## Calculated volume per atom and density for crystals of two elements

The volume per atom and density of 12 crystals of two elements were computed at the optPBE-vdW level with VASP. The table below collects the results. The mean atomic mass required no calculation. It was determined from the formula of each crystal.

\begin{tabular}{lrrr}
\hline
crystal & volume per atom (Å³) & mean atomic mass (u) & density (g/cm³) \\
\hline
SiS2 (Ibam) & 25.53 & 31 & 2.00 \\
SnS2 (CdI2 type) & 24.23 & 61 & 4.18 \\
SiTe2 (Ibam) & 36.52 & 94 & 4.29 \\
SiSn (R-3m) & 28.17 & 73 & 4.33 \\
In2S3 (R-3c) & 23.19 & 65 & 4.67 \\
SnTe2 (CdI2 type) & 32.60 & 125 & 6.35 \\
WS2 (R3m) & 18.90 & 83 & 7.26 \\
Cu3Sn (Pmmn) & 14.92 & 77 & 8.60 \\
IrSi2 (fluorite) & 15.86 & 83 & 8.67 \\
HgO (CsCl type) & 14.03 & 108 & 12.82 \\
Ta2N (P-31m) & 13.60 & 125 & 15.30 \\
Pt3Sn (P6\_3/mmc) & 17.04 & 176 & 17.15 \\
\hline
\end{tabular}

SiTe2 had the largest volume per atom in the table (36.52 Å³), and Ta2N had the smallest volume per atom (13.60 Å³). As a tendency, the volume per atom was smaller for crystals with a higher density. One exception was SnTe2: its density was higher than that of SnS2 (6.35 g/cm³ against 4.18 g/cm³), yet its volume per atom was larger (32.60 Å³ against 24.23 Å³). Its mean atomic mass of 125 u, against 61 u for SnS2, made SnTe2 the denser crystal even though its volume per atom was larger. The comparison of SiTe2 with SiS2 gave another exception. SiTe2 had the higher density, at 4.29 g/cm³ against 2.00 g/cm³, and yet its volume per atom was larger, at 36.52 Å³ against 25.53 Å³. The mean atomic mass explained why SiTe2 was denser than SiS2 in spite of its larger volume per atom. It was 94 u for SiTe2 and only 31 u for SiS2. The 4 crystals that contain silicon had a mean volume per atom of 26.52 Å³, the others one of 19.81 Å³.